**Calculated mean nearest-neighbour distances of crystals of space group I4/mmm**

This table gives the mean nearest-neighbour distances of 14 crystals of space group I4/mmm. The figures were calculated, using PET-OMAD-S within UPET. The mean atomic mass in the table is not a calculated result. It follows directly from the chemical formula.

| crystal | mean atomic mass (u) | mean nearest-neighbour distance (Å) |
|---|---|---|
| Ta2PtRu | 165 | 2.79 |
| BaCaPd4Bi4 | 144 | 2.91 |
| Pb4Se3S | 137 | 3.00 |
| WGe2 | 110 | 2.67 |
| SrAg2As2 | 91 | 2.78 |
| La2TeO2 | 87 | 2.61 |
| LaCo2Ge2 | 80 | 2.48 |
| Sr4As2O | 74 | 2.71 |
| Cu3BrCl2 | 57 | 2.44 |
| AlCu2 | 51 | 2.52 |
| ZrSi2 | 49 | 2.66 |
| YSc2InN4 | 44 | 2.29 |
| Nb2O5 | 38 | 1.91 |
| KNa2BN2 | 21 | 1.98 |

The largest mean nearest-neighbour distance in the table belongs to Pb4Se3S, at 3.00 Å, and the smallest to Nb2O5, at 1.91 Å. There is a tendency, rather than a strict rule, for a higher mean atomic mass to accompany a larger mean nearest-neighbour distance. The trend does not hold for LaCo2Ge2 and ZrSi2. Although the mean atomic mass of LaCo2Ge2 is higher (80 u against 49 u), its mean nearest-neighbour distance of 2.48 Å is smaller than the 2.66 Å of ZrSi2. Bear in mind that such calculations say nothing about whether each of these crystals can be made. Some are known only on paper.